Calculated values of elastic constant C11, shear modulus and Fermi velocity for crystals that contain calcium

The elastic constant C11, shear modulus and Fermi velocity of 7 crystals that contain calcium are listed in the table below. All values were calculated with PBE in VASP.

```
crystal           C11 (GPa)  shear modulus (GPa)  mean Fermi velocity (×10⁵ m/s)
CaLi (CsCl type)       23.9                  8.8                            5.47
CaY (CsCl type)        33.4                 12.6                            2.33
CaLiMg2 (P4/mmm)       39.3                 17.0                            5.43
CaTl (CsCl type)       43.2                 17.1                            8.96
CaHg (CsCl type)       54.5                 20.1                            7.56
CaPd (CsCl type)       74.7                 20.8                            6.52
CaCuO2 (P4/mmm)       287.4                 62.1                            6.56
```

Values of the elastic constant C11 range from 23.9 GPa for CaLi to 287.4 GPa for CaCuO2. Ordering the table by shear modulus reproduces the order by elastic constant C11 exactly.